In VASP 6.6.1, we ran LAK calculations on 16 crystals of two elements. The table holds the resulting density of states near the Fermi level and mean nearest-neighbour distance.

| crystal | structure | DOS within 0.2 eV of the Fermi level (states/eV per atom) | mean nearest-neighbour distance (Å) |
|---|---|---|---|
| SnSb | P4/mmm | 0.6 | 3.137 |
| FePt3 | Cu3Au type | 0.5 | 2.789 |
| WMo3 | Immm | 0.5 | 2.770 |
| NbMo | Cmm2 | 0.7 | 2.763 |
| GaAs | rock salt | 0.5 | 2.703 |
| NiSb | NiAs type | 0.5 | 2.638 |
| HfS | WC type | 0.1 | 2.624 |
| Al2Pd | antifluorite | 0.4 | 2.578 |
| Cr2In | I4/mmm | 0.7 | 2.565 |
| TiSi2 | Fddd | 0.3 | 2.534 |
| Pt2Si | P6_3/mmc | 0.4 | 2.507 |
| TiSi2 | Cmcm | 0.2 | 2.494 |
| CoSi2 | fluorite | 0.3 | 2.314 |
| Nb2N | P-31m | 0.4 | 2.183 |
| ZrH2 | I4/mmm | 0.2 | 2.102 |
| ReB2 | P6_3/mmc | 0.2 | 1.961 |

If you compare the mean nearest-neighbour distance and the density of states near the Fermi level column, you will see that a larger mean nearest-neighbour distance mostly goes with a higher density of states near the Fermi level. Not every pair fits. Take HfS (mean nearest-neighbour distance 2.624 Å, density of states near the Fermi level 0.1 states/eV per atom) and Nb2N (mean nearest-neighbour distance 2.183 Å, density of states near the Fermi level 0.4 states/eV per atom): HfS has the larger mean nearest-neighbour distance, yet its density of states near the Fermi level is lower. FePt3 is another exception. Its mean nearest-neighbour distance of 2.789 Å is larger than the value of 2.565 Å for Cr2In, yet its density of states near the Fermi level, 0.5 states/eV per atom, is lower than that of Cr2In (0.7 states/eV per atom).